Listed below are the densities of states near the Fermi level of 7 crystals of space group Imm2, as calculated in VASP with TPSS. The crystal structures used in these calculations had previously been relaxed with PBEsol. The column for the mean atomic mass is derived from the formula of each crystal rather than from the calculations.

```
crystal     DOS within 0.2 eV of the Fermi level (states/eV per atom)  mean atomic mass (u)
Al3CoCu3                                                        0.378                    47
ZrHfTiN3                                                        0.375                    60
ZrHfVN3                                                         0.364                    60
Ta2Nb2VN5                                                       0.407                    67
ScNbFe2Mo2                                                      1.016                    74
HfTiW2Mo2                                                       0.483                   131
Ta2GeTe                                                         0.245                   141
```

There is no evident relation in this table between the density of states near the Fermi level of a crystal and its mean atomic mass. Among these crystals, the density of states near the Fermi level is highest for ScNbFe2Mo2 (1.016 states/eV per atom) and lowest for Ta2GeTe (0.245 states/eV per atom).